A table of effective hole mass and volume per atom for crystals that contain sodium

For each of 8 crystals that contain sodium, the table shows the effective hole mass and volume per atom. These are calculated values (WC, SIESTA).

```json
[
  {"crystal": "NaReO4", "structure": "I4_1/a", "hole mass (mₑ)": 2.961, "volume per atom (Å³)": 13.7},
  {"crystal": "NaLiS2", "structure": "P3m1", "hole mass (mₑ)": 1.268, "volume per atom (Å³)": 19.3},
  {"crystal": "NaLaSe2", "structure": "R-3m", "hole mass (mₑ)": 1.151, "volume per atom (Å³)": 28.0},
  {"crystal": "Na2Mg2CS", "structure": "P4mm", "hole mass (mₑ)": 0.927, "volume per atom (Å³)": 18.4},
  {"crystal": "Na3I2Br", "structure": "P-3m1", "hole mass (mₑ)": 0.820, "volume per atom (Å³)": 30.9},
  {"crystal": "NaAg2SbS4", "structure": "I-42m", "hole mass (mₑ)": 0.815, "volume per atom (Å³)": 25.1},
  {"crystal": "Na2Te", "structure": "antifluorite", "hole mass (mₑ)": 0.642, "volume per atom (Å³)": 32.1},
  {"crystal": "Na3Sb", "structure": "P6_3/mmc", "hole mass (mₑ)": 0.194, "volume per atom (Å³)": 29.3}
]
```

Crystals with a larger effective hole mass tend to have a smaller volume per atom. The tendency does not hold for NaLiS2 and Na2Mg2CS. With 1.268 mₑ, NaLiS2 has a larger effective hole mass than Na2Mg2CS (0.927 mₑ), while its volume per atom, 19.3 Å³, is larger than that of Na2Mg2CS (18.4 Å³). NaReO4 has the largest effective hole mass in the table, at 2.961 mₑ. Na3Sb has the smallest effective hole mass, at 0.194 mₑ.